**Density and volume per atom calculated for crystals that contain zirconium**

This memo collects calculated density and volume per atom for 13 crystals that contain zirconium. The calculations were run with PBE in the unnamed plane-wave code. The mean atomic mass is taken from the formula of each crystal and was not calculated.

```
crystal              density (g/cm³)  volume per atom (Å³)  mean atomic mass (u)
ZrH5 (P6/mmm)                    2.1                 12.49                 16.04
ZrH5 (P-3m1)                     2.0                 13.02                 16.04
Na5ZrO2 (P-4m2)                  2.0                 24.36                 29.77
Zr3TiC4 (Cmmm)                   6.2                 12.37                 46.20
ZrB (rock salt)                  5.7                 14.76                 51.02
ZrC (wurtzite)                   5.6                 15.43                 51.62
Zr2S3 (P4/mmm)                   4.4                 20.85                 55.73
ZrGa2S2 (P4mm)                   4.3                 22.53                 58.96
Zr4Si3 (C2/m)                    5.2                 20.63                 64.16
CaZr (P2_13)                     3.8                 28.79                 65.65
NaZr2 (cubic Laves)              4.3                 26.41                 68.48
ZrTiGe4 (Amm2)                   6.8                 17.46                 71.60
ZrBr2Cl (P6/mmm)                 3.3                 35.71                 71.62
```

The mean atomic mass and the volume per atom mostly move in the same direction. A crystal with a higher mean atomic mass usually also has a larger volume per atom. One exception: ZrTiGe4 has a higher mean atomic mass than Na5ZrO2 (71.60 u against 29.77 u), while the volume per atom of ZrTiGe4 is smaller (17.46 Å³ against 24.36 Å³). Of the crystals in the table, ZrBr2Cl has the largest volume per atom, at 35.71 Å³, and Zr3TiC4 has the smallest, at 12.37 Å³.

Volumes calculated with PBE tend to be a little larger than measured ones, which makes the densities a little too low.